For 11 crystals of three elements, we calculated the heat capacity at 300 K and shear modulus. The calculations used PET-OMAD-S and were carried out in UPET. The mean atomic mass comes from the formula alone, not from the calculations.

| crystal | mean atomic mass (u) | isobaric heat capacity at 300 K (J/(K·mol of atoms)) | shear modulus (GPa) |
|---|---|---|---|
| TaV2B6 (R-3m) | 38.63 | 15.8 | 214.1 |
| InB3N4 (P-43m) | 25.41 | 13.8 | 155.9 |
| LiTaO3 (R3c) | 47.18 | 19.3 | 89.3 |
| PdPtAs4 (P2_1/c) | 100.20 | 23.6 | 66.7 |
| LiScAl6 (Fm-3m) | 26.72 | 22.8 | 53.0 |
| Al2NiCu (R3m) | 44.05 | 23.5 | 38.0 |
| AlGa2As3 (I-4m2) | 65.20 | 23.0 | 36.7 |
| MgCuSn (half-Heusler) | 68.85 | 24.3 | 36.5 |
| BeSnSb2 (I-42d) | 92.81 | 22.6 | 25.6 |
| CaMg2Bi2 (P-3m1) | 101.33 | 24.5 | 23.9 |
| InAlSb2 (P3m1) | 96.33 | 23.6 | 22.1 |

- Of all the crystals here, TaV2B6 has the highest shear modulus, at 214.1 GPa. InAlSb2 has the lowest, at 22.1 GPa.
- There is a clear tendency here. The heat capacity at 300 K is usually lower when the shear modulus is higher.
- Compare PdPtAs4 with BeSnSb2. The shear modulus is 66.7 GPa for PdPtAs4 and 25.6 GPa for BeSnSb2. The heat capacity at 300 K is 23.6 J/(K·mol of atoms) for PdPtAs4 and 22.6 J/(K·mol of atoms) for BeSnSb2. So PdPtAs4 has the higher shear modulus but the higher heat capacity at 300 K.